Crystals with the bcc structure and their lattice parameter a and density of states near the Fermi level

The table below lists the lattice parameter a and density of states near the Fermi level of 7 crystals with the bcc structure, calculated with AM05 in Quantum ESPRESSO.

```
crystal  a (Å)  DOS within 0.2 eV of the Fermi level (states/eV per atom)
Ag        3.22                                                       0.28
Na        4.21                                                       0.47
As        3.30                                                       0.51
Mo        3.13                                                       0.60
K         5.23                                                       0.75
Bi        3.92                                                       0.64
Nb        3.27                                                       1.46
```

Sorting by lattice parameter a does not sort the crystals by density of states near the Fermi level in any clear way, so the two seem unrelated in this table.